# Calculated bulk moduli of crystals of space group Fm-3m

For 13 crystals of space group Fm-3m, we calculated the bulk moduli with r2SCAN, using the unnamed code, and gathered the results in the table. One property here is not a result of the calculations at all: the mean atomic mass follows from the formula alone.

```
crystal  mean atomic mass (u)  bulk modulus (GPa)
K2PtCl6                  54.0                  17
Y                        88.9                  37
Mg                       24.3                  39
K3GaF6                   30.1                  44
Cd                      112.4                  53
InSb                    118.3                  55
Zn                       65.4                  88
Hf                      178.5                 103
Cu3Sn                    77.3                 126
Fe3Ge                    60.0                 155
AlN                      20.5                 276
Ru                      101.1                 333
WC                       97.9                 383
```

Whatever the mean atomic mass, the bulk modulus seems to go its own way in this table. No crystal in the table exceeds the bulk modulus of WC, at 383 GPa, and none falls below that of K2PtCl6, at 17 GPa.